## Substitution energy, distance to the site's neighbours and change in volume per atom for a set of point defects in crystals that contain magnesium

Here we collect calculated substitution energy, distance to the site's neighbours and change in volume per atom for 17 point defects in crystals that contain magnesium. The calculations used MACE-MPA-0 and were run in MACE.

```
crystal     crystal structure                                                             defect  substitution energy (eV)  mean distance to neighbours (Å)  change in volume (%)
MgO2                     Pa-3                                         Te-doped, cell of 48 atoms                      3.82                           2.2193                   1.8
MgB2                   P6/mmm                                         Cd-doped, cell of 24 atoms                      2.12                           2.5453                   1.7
Mg2ZnCd2S5               Imm2                                         Cl-doped, cell of 30 atoms                     -0.01                           2.7458                   0.7
Mg2ZnCdO4              P4/mmm                                          P-doped, cell of 32 atoms                      6.16                           2.4052                   4.4
Mg3ZnO4                  Cmmm                                         Ag-doped, cell of 32 atoms                      3.19                           2.3036                   2.1
MgHgSe2                P6_3mc                                         Sb-doped, cell of 32 atoms                      2.20                           2.7505                   1.8
Mg5Hg3               P6_3/mcm                                         Ga-doped, cell of 32 atoms                      0.22                           3.0370                  -0.5
CaMgNi4                 F-43m                                         Ag-doped, cell of 24 atoms                      0.64                           2.9443                   0.2
Mg4TeSe3                P-43m                                         Sb-doped, cell of 32 atoms                      2.46                           2.7271                   2.4
MgSe                 wurtzite                                         Na-doped, cell of 36 atoms                      0.77                           2.7878                   2.5
Mg2Si            antifluorite                                         Cu-doped, cell of 48 atoms                      0.58                           2.6675                  -1.1
Mg2ZnCdSe4              I-42m                                          I-doped, cell of 32 atoms                      0.88                           2.9532                   1.5
MgAl2S4                  Pnma                                         Hg-doped, cell of 28 atoms                      3.53                           2.5042                   2.1
Li2Mg                    Cmcm                                         Sn-doped, cell of 36 atoms                     -1.24                           3.1271                  -1.4
MgPb2Te2Se               P3m1                                         Ag-doped, cell of 24 atoms                      0.84                           3.1260                  -2.2
LiMg2Pt                  R-3m  In-doped, +2% biaxial strain in the (111) plane, cell of 32 atoms                      0.51                           2.8922                   0.6
MgTiBi2S6                  R3                                         Zn-doped, cell of 30 atoms                      0.31                           2.5936                  -3.5
```

The change in volume per atom and the substitution energy tend to go together in this table: a larger change in volume per atom usually comes with a higher substitution energy. Compare Cl-doped Mg2ZnCd2S5 with Ag-doped MgPb2Te2Se. Although Cl-doped Mg2ZnCd2S5 has the larger change in volume per atom (0.7 % versus -2.2 %), its substitution energy of -0.01 eV is lower than the 0.84 eV of Ag-doped MgPb2Te2Se. All defects considered here are neutral. Their energies refer to exchange of atoms with the pure elements.